**Density of states near the Fermi level, change in volume per atom, substitution energy and distance to the site's neighbours across point defects in crystals that contain gallium**

The table lists density of states near the Fermi level, change in volume per atom, substitution energy and distance to the site's neighbours for 9 point defects in crystals that contain gallium, calculated at the r2SCAN+rVV10 level with the unnamed plane-wave code.

```
crystal    crystal structure                      defect  DOS within 0.4 eV of the Fermi level (states/eV per atom)  change in volume (%)  substitution energy (eV)  mean distance to neighbours (Å)
Ga3Pt2                 P-3m1  Ni-doped, cell of 30 atoms                                                       0.21                 -1.39                      0.68                             2.63
Ga2CO                    R3m   N-doped, cell of 28 atoms                                                       0.11                 -0.68                      1.89                             1.97
GaFe3                  Fm-3m  Ni-doped, cell of 32 atoms                                                       0.79                 -0.16                      0.34                             2.48
AlGa8Ni6                 R-3  Ge-doped, cell of 30 atoms                                                       0.26                  0.01                      0.44                             2.38
YGa5Co                P4/mmm  Fe-doped, cell of 28 atoms                                                       0.31                  0.18                      0.71                             2.43
Ta2GaC              P6_3/mmc  Zr-doped, cell of 32 atoms                                                       0.33                  0.97                     -0.63                             2.26
Ti2GaN              P6_3/mmc  Sn-doped, cell of 32 atoms                                                       0.42                  1.23                      0.40                             2.91
Ti5Ga4              P6_3/mcm  Pb-doped, cell of 36 atoms                                                       0.92                  1.91                      0.70                             2.92
Al2Ga4PN5               P3m1  Sn-doped, cell of 48 atoms                                                       0.06                  2.25                      4.71                             2.10
```

A higher density of states near the Fermi level tends to go with a larger distance to the site's neighbours. Counter to this, the distance to the site's neighbours of Zr-doped Ta2GaC (2.26 Å) is smaller than that of Ni-doped Ga3Pt2 (2.63 Å), although Zr-doped Ta2GaC has the higher density of states near the Fermi level (0.33 states/eV per atom against 0.21 states/eV per atom). Among these crystals, Pb-doped Ti5Ga4 shows the highest density of states near the Fermi level and Sn-doped Al2Ga4PN5 the lowest, with 0.92 states/eV per atom and 0.06 states/eV per atom. All defects are neutral. Their energies are for atom exchange with the pure elements.